**Volume per atom, formation energy and density of crystals that contain phosphorus**

We consider 13 crystals that contain phosphorus. Their volume per atom, formation energy and density were calculated at the MACE-MPA-0+D3(BJ) level with MACE and are listed in the table.

| crystal | volume per atom (Å³) | formation energy (eV/atom) | density (g/cm³) |
|---|---|---|---|
| SiP2O7 (P2_1/c) | 9.574 | -2.4745 | 3.504 |
| Al3As2PO12 (C2) | 13.621 | -2.3888 | 3.073 |
| TaPO4 (Cmmm) | 9.980 | -2.0907 | 7.651 |
| InAuP2O6 (C2) | 14.616 | -1.5507 | 5.337 |
| Ca3Ag3As2P (P-62m) | 20.291 | -0.8099 | 5.680 |
| Al6SbAs3P2 (Cm) | 22.612 | -0.4064 | 3.490 |
| Ga4As3P (Pmm2) | 22.159 | -0.3427 | 5.008 |
| GaInAsP (Cm) | 24.379 | -0.2350 | 4.946 |
| Ga6Sb3As2P (Cm) | 25.228 | -0.1937 | 5.290 |
| InP (wurtzite) | 25.886 | -0.1740 | 4.676 |
| CuSbPBr (P3m1) | 21.075 | -0.1653 | 5.834 |
| In8P7N (P3m1) | 24.149 | -0.1227 | 4.940 |
| Ga3In3Sb4AsP (Cm) | 28.930 | -0.1090 | 5.484 |

Of all entries, TaPO4 shows the highest density and Al3As2PO12 the lowest, at 7.651 g/cm³ and 3.073 g/cm³ respectively. The formation energy does not follow the density in any evident way here. With almost equal densities (5.337 g/cm³ for InAuP2O6, 5.290 g/cm³ for Ga6Sb3As2P), the two crystals still differ distinctly in formation energy: -1.5507 eV/atom against -0.1937 eV/atom.